# Table of crystals that contain tantalum: mean nearest-neighbour distance, density and formation energy

With PBE in the unnamed plane-wave code, the mean nearest-neighbour distance, density and formation energy were calculated for 17 crystals that contain tantalum. The results are listed in the table. The mean atomic mass is not a result of the calculations. It follows from the formula.

| crystal | structure | mean nearest-neighbour distance (Å) | density (g/cm³) | formation energy (eV/atom) | mean atomic mass (u) |
|---|---|---|---|---|---|
| TaNbC2 | Imma | 2.23 | 11.00 | -0.639 | 74.47 |
| Ta5NbC2N | P1 | 2.18 | 13.86 | -0.722 | 115.08 |
| Ca4TaPS8 | C2/m | 2.53 | 3.25 | -1.283 | 44.91 |
| Ti5Ta3Si8 | Pmm2 | 2.60 | 6.90 | -0.417 | 62.93 |
| Ta5NbN3 | Cm | 2.16 | 14.23 | -0.916 | 115.52 |
| Ta4Nb3C7 | R-3m | 2.23 | 11.47 | -0.643 | 77.61 |
| TaNb2BiO10 | Amm2 | 1.90 | 4.82 | -2.122 | 52.55 |
| TaZn2 | cubic Laves | 2.66 | 11.56 | -0.081 | 103.90 |
| Ca2ScTaO6 | I4/m | 2.09 | 5.29 | -3.159 | 40.21 |
| TiTaSi4 | C2/m | 2.51 | 6.42 | -0.421 | 56.86 |
| TaWMo2As4 | Pmm2 | 2.57 | 10.66 | -0.203 | 107.05 |
| Ta3MoSi4Ge4 | I4mm | 2.71 | 9.41 | -0.271 | 86.80 |
| Hf9Ta3In10 | C2/m | 2.96 | 11.31 | -0.055 | 149.88 |
| Ba2TaGaO6 | P4/mmm | 2.16 | 7.57 | -2.685 | 62.13 |
| Ta3Se2 | Aem2 | 2.60 | 9.60 | -0.541 | 140.16 |
| TaAl2Co3 | Pmma | 2.54 | 8.91 | -0.442 | 68.62 |
| TaNbC | P2_1/m | 2.19 | 11.25 | -0.605 | 95.29 |

At the top of the range in formation energy stands Hf9Ta3In10, with -0.055 eV/atom. At the bottom stands Ca2ScTaO6, with -3.159 eV/atom. A tendency is seen between mean nearest-neighbour distance and formation energy. Where the mean nearest-neighbour distance is larger, the formation energy is mostly higher too. One exception is Ca4TaPS8 compared with TaNbC: Ca4TaPS8 has the larger mean nearest-neighbour distance of the two (2.53 Å against 2.19 Å), yet its formation energy is lower (-1.283 eV/atom against -0.605 eV/atom). A mean formation energy of -2.655 eV/atom is obtained for the 3 crystals that contain oxygen. The remaining crystals give -0.517 eV/atom. The mean nearest-neighbour distance is almost equal for Ba2TaGaO6 (2.16 Å) and TaNbC (2.19 Å). The formation energy, however, is -2.685 eV/atom for Ba2TaGaO6 and -0.605 eV/atom for TaNbC.